The table covers 8 crystals of space group R3 that contain oxygen. Its columns give the density, lattice parameter c and mean nearest-neighbour distance, computed with PBEsol in GPAW 26.7.0. One column is different: the mean atomic mass is taken from the formula, not from the calculations.

| crystal | mean atomic mass (u) | density (g/cm³) | c (Å) | mean nearest-neighbour distance (Å) |
|---|---|---|---|---|
| Lu3YO6 | 71.0 | 8.2 | 15.3227 | 2.187 |
| Zr2CoNiO6 | 39.6 | 5.9 | 13.7435 | 2.031 |
| Pt3TeO6 | 80.9 | 10.4 | 17.2018 | 2.025 |
| ScFe2BiO6 | 46.2 | 7.0 | 13.6479 | 1.988 |
| Zn5CdO6 | 44.6 | 6.0 | 15.8611 | 1.984 |
| ScAlGaInO6 | 35.2 | 5.5 | 13.9631 | 1.965 |
| Zn2GeSnO6 | 41.8 | 6.7 | 13.5729 | 1.945 |
| Ni3SO6 | 30.4 | 5.6 | 13.1393 | 1.788 |

Here lattice parameter c and mean atomic mass mostly rise together. A larger lattice parameter c usually comes with a higher mean atomic mass. ScAlGaInO6 is an exception. Its lattice parameter c is larger than that of ScFe2BiO6 (13.9631 Å against 13.6479 Å). Yet its mean atomic mass is lower: 35.2 u against 46.2 u. The lattice parameter c ranges from 13.1393 Å for Ni3SO6 to 17.2018 Å for Pt3TeO6.